The following table holds calculated mean nearest-neighbour distance and surface energy for 14 films that contain indium. We run all calculations with PET-OMAD-S in UPET 0.3.1.

```
crystal	crystal structure	film	mean nearest-neighbour distance (Å)	surface energy (J/m²)
Al2Ga2InAs5(11-20)	R3m	4.1 Å	2.43	0.566
Al3InN4(11-20)	P3m1	8.0 Å	1.88	1.774
InSb(110)	zinc blende	9.2 Å	2.82	0.417
Al5InAs6(010)	Cm	18.3 Å	2.46	0.765
GaIn2As3(11-20)	P3m1	4.3 Å	2.51	0.463
In4CuAg(100)	I422	6.8 Å	2.72	0.650
In5Sb2As3(100)	I-4m2	4.4 Å	2.66	0.418
In2O3(10-11)	R-3c	9.2 Å	2.07	1.562
Y2ScInN4(11-20)	R-3m	5.0 Å	2.18	2.343
Al3GaInAs5(100)	Imm2	6.1 Å	2.47	0.721
InB2Sb3(100)	Imm2	3.9 Å	2.31	0.616
AlIn4As5(11-20)	R3m	8.6 Å	2.57	0.540
GaIn2AsP2(010)	Imm2	8.3 Å	2.47	0.671
InB2P3(100)	Imm2	3.4 Å	1.98	0.868
```

At the top of the range for surface energy stands Y2ScInN4(11-20) with 2.343 J/m². At the bottom stands InSb(110) with 0.417 J/m². As a rule, where the surface energy is higher, the mean nearest-neighbour distance is smaller. Compare In4CuAg(100) with GaIn2As3(11-20): In4CuAg(100) has the higher surface energy, 0.650 J/m² against 0.463 J/m², while its mean nearest-neighbour distance of 2.72 Å is larger than the 2.51 Å of GaIn2As3(11-20). Averaging the surface energy gives 0.592 J/m² over the 7 crystals that contain arsenic and 1.176 J/m² over the others.